Below are 8 crystals of space group Pmmm. We calculated their Fermi velocity and density of states near the Fermi level with r2SCAN, using Quantum ESPRESSO. Before these calculations, the structures were relaxed with a different method, PBE. Note the difference: the mean atomic mass is not computed. It is fixed by the formula.

```
crystal,mean atomic mass (u),mean Fermi velocity (×10⁵ m/s),DOS within 0.2 eV of the Fermi level (states/eV per atom)
MnZnNi2,59.4,5.971,0.345
CoNiPtRu,103.4,4.990,0.441
MnFeNiPt,91.1,5.069,0.459
ZnFeNi2,59.7,4.713,0.543
MnFeNi2,57.0,4.600,0.554
TiZnNi2,57.7,3.482,0.731
ZnNi2Re,92.2,2.757,0.760
MnCoNiRu,68.4,2.923,1.070
```

The Fermi velocity spans from 2.757 ×10⁵ m/s for ZnNi2Re to 5.971 ×10⁵ m/s for MnZnNi2. Compare the Fermi velocity and density of states near the Fermi level columns. Mostly, where the Fermi velocity is higher, the density of states near the Fermi level is lower. Not all crystals follow it. MnFeNiPt has a higher Fermi velocity than CoNiPtRu, 5.069 ×10⁵ m/s versus 4.990 ×10⁵ m/s. Its density of states near the Fermi level, however, is higher: 0.459 states/eV per atom versus 0.441 states/eV per atom.